Table of elastic constant C13, Young's modulus and elastic constant C11 for crystals of space group P3m1

The table lists elastic constant C13, Young's modulus and elastic constant C11 for 13 crystals of space group P3m1. All values were calculated with Stillinger-Weber in LAMMPS.

| crystal | C13 (GPa) | Young's modulus (GPa) | C11 (GPa) |
|---|---|---|---|
| Hg4Te2SeS | 36 | 44 | 70.1 |
| Hg4TeSeS2 | 41 | 49 | 76.5 |
| ZnCd3Te2Se2 | 31 | 62 | 83.5 |
| Zn2CdTe2Se | 39 | 62 | 83.8 |
| Cd6TeSe3S2 | 30 | 77 | 94.1 |
| Zn3CdTe2Se2 | 43 | 74 | 105.0 |
| Cd6TeS5 | 32 | 89 | 109.3 |
| Zn2CdSe3 | 37 | 77 | 114.4 |
| Zn5HgSe3S3 | 54 | 82 | 114.4 |
| Zn5CdSe3S3 | 49 | 90 | 118.2 |
| Zn6Cd2SeS7 | 57 | 87 | 132.0 |
| Zn5CdTeS5 | 69 | 87 | 166.9 |
| Zn4TeS3 | 72 | 97 | 188.4 |

For elastic constant C13, the top value is 72 GPa, for Zn4TeS3. The bottom value is 30 GPa, for Cd6TeSe3S2. A higher elastic constant C11 mostly goes with a higher elastic constant C13 in this table. Cd6TeS5 goes against this: its elastic constant C11 is higher than that of Hg4TeSeS2 (109.3 GPa against 76.5 GPa), yet its elastic constant C13 is lower (32 GPa against 41 GPa). Cd6TeSe3S2 and Hg4Te2SeS also break the trend. Cd6TeSe3S2 has the higher elastic constant C11 (94.1 GPa against 70.1 GPa), but its elastic constant C13 of 30 GPa is lower than the 36 GPa of Hg4Te2SeS. Crystals that contain selenium number 10. On average their elastic constant C13 is 42 GPa. For the remaining crystals it is 58 GPa.